In what follows, 9 crystals that contain sulfur are compared by their effective electron mass, maximum zone-centre phonon frequency without LO shift and mean nearest-neighbour distance, all calculated with r2SCAN+rVV10 in VASP.

```
crystal           electron mass (mₑ)  max. phonon at Γ, no LO shift (cm⁻¹)  mean nearest-neighbour distance (Å)
HfTiS4 (P-3m1)                   1.1                                 366.3                                2.482
ZrS2 (CdI2 type)                 0.7                                 329.0                                2.566
MoSeS (P-6m2)                    0.6                                 459.5                                2.468
HfSeS (P3m1)                     0.6                                 307.8                                2.580
PtSnS4 (P-3m1)                   0.4                                 363.5                                2.479
SnS2 (CdI2 type)                 0.4                                 350.9                                2.570
SnSeS (P3m1)                     0.4                                 318.1                                2.628
HgSnS2 (R3m)                     0.2                                 306.3                                2.592
GaInS2 (P-3m1)                   0.2                                 332.2                                2.430
```

Broadly, the mean nearest-neighbour distance and the maximum zone-centre phonon frequency without LO shift move in opposite directions, with some exceptions. An exception appears with HfTiS4 and GaInS2. Although HfTiS4 has the larger mean nearest-neighbour distance (2.482 Å against 2.430 Å), its maximum zone-centre phonon frequency without LO shift of 366.3 cm⁻¹ is higher than the 332.2 cm⁻¹ of GaInS2. With 459.5 cm⁻¹, MoSeS has the highest maximum zone-centre phonon frequency without LO shift in the table, and HgSnS2 has the lowest, at 306.3 cm⁻¹.